I calculated the substitution energy, distance to the site's neighbours and density of states near the Fermi level of 8 point defects in crystals that contain niobium with LDA, using the unnamed plane-wave code, and collected the results in the table below.

| crystal | crystal structure | defect | substitution energy (eV) | mean distance to neighbours (Å) | DOS within 0.4 eV of the Fermi level (states/eV per atom) |
|---|---|---|---|---|---|
| NbSiC2 | P6_3mc | As-doped, cell of 32 atoms | 0.97 | 2.420 | 0.400 |
| Nb3Sb | P4_2/mmc | V-doped, −2.4% biaxial strain in the (001) plane, cell of 32 atoms | 0.16 | 2.975 | 0.570 |
| Nb2VWO8 | P2/m | F-doped, cell of 24 atoms | 0.45 | 2.167 | 0.508 |
| NbPbS2 | P6_3/mmc | I-doped, cell of 32 atoms | 1.16 | 2.730 | 0.267 |
| TaNbC2 | P-6m2 | Mo-doped, cell of 36 atoms | 0.04 | 2.209 | 0.700 |
| TaNb2C3 | Immm | Bi-doped, +2% biaxial strain in the (001) plane, cell of 30 atoms | 7.06 | 2.338 | 0.304 |
| TiTaNbC3 | P3m1 | Sn-doped, cell of 24 atoms | 5.98 | 2.242 | 0.307 |
| Nb2CN | P-6m2 | Cl-doped, cell of 48 atoms | -0.25 | 2.343 | 0.428 |

On the whole, a higher density of states near the Fermi level goes with a lower substitution energy in this table. Against this tendency, the substitution energy of V-doped Nb3Sb (0.16 eV) is higher than that of Cl-doped Nb2CN (-0.25 eV), although V-doped Nb3Sb has a higher density of states near the Fermi level (0.570 states/eV per atom against 0.428 states/eV per atom). In this table Mo-doped TaNbC2 reaches the highest density of states near the Fermi level, 0.700 states/eV per atom, while I-doped NbPbS2 has the lowest density of states near the Fermi level, 0.267 states/eV per atom.

The defects are neutral, and their energies are for atoms exchanged with the pure elements.